The lattice parameter b and transverse speed of sound given below for 12 crystals of space group Immm that contain palladium come from calculations with PBEsol in VASP 6.6.1.

| crystal | b (Å) | transverse speed of sound (km/s) |
|---|---|---|
| K2PdO2 | 5.2739 | 1.85 |
| Sr2PdSe3 | 4.8652 | 2.04 |
| Ca2AgPd2 | 5.6725 | 2.04 |
| Ca2CdPd2 | 5.8039 | 2.09 |
| Ca2MgPd2 | 5.8293 | 2.36 |
| TaPd2 | 3.8348 | 2.47 |
| Ba2PdO3 | 4.0656 | 2.61 |
| NbPd2 | 3.9156 | 2.82 |
| VPd2 | 3.7530 | 2.95 |
| PdW2B2 | 4.7538 | 3.11 |
| Sr2PdO3 | 3.9722 | 3.19 |
| Ca2PdO3 | 3.8982 | 3.61 |

There is a general tendency for the transverse speed of sound to be lower where the lattice parameter b is larger. PdW2B2 and TaPd2 go against this tendency: with a lattice parameter b of 4.7538 Å, PdW2B2 exceeds TaPd2 (3.8348 Å) in this respect, yet its transverse speed of sound, 3.11 km/s, is higher than that of TaPd2, 2.47 km/s. Each step down the group decreases the transverse speed of sound, as the series VPd2 2.95 km/s, NbPd2 2.82 km/s, TaPd2 2.47 km/s shows. At one end of the range sits Ca2PdO3, whose transverse speed of sound is 3.61 km/s, and at the other end sits K2PdO2, with 1.85 km/s.